For 11 crystals of space group R3m that contain germanium, the band gaps were calculated with WC in FLEUR MaX-R8.1. The results are given in the following table. The calculations were performed on structures that had been relaxed beforehand with PBEsol. The mean atomic mass listed in the table is obtained from the formula and not from the calculations.

```
crystal   band gap (eV)  mean atomic mass (u)
SiGe3              0.27                    61
Hf2GeSn            0.00                   137
GeTe               0.40                   100
Ge3SnTe4           0.00                   106
Si3Ge              0.43                    39
WMoGe              0.00                   117
CsGeCl3            1.23                    62
Pt4Si3Ge           0.00                   117
GeSe               0.26                    76
TaSiGe2            0.00                    89
GePbSeS            0.17                    98
```

For SiGe3 and CsGeCl3, the mean atomic mass differs only slightly (61 u against 62 u), whereas the band gap differs markedly (0.27 eV against 1.23 eV). The data indicate that mean atomic mass and band gap tend to move in opposite directions. A higher mean atomic mass is mostly accompanied by a smaller band gap. This does not hold for GeTe and GeSe. The mean atomic mass is 100 u for GeTe and 76 u for GeSe, whereas the band gap is 0.40 eV for GeTe and 0.26 eV for GeSe, so that the band gap of GeTe is larger.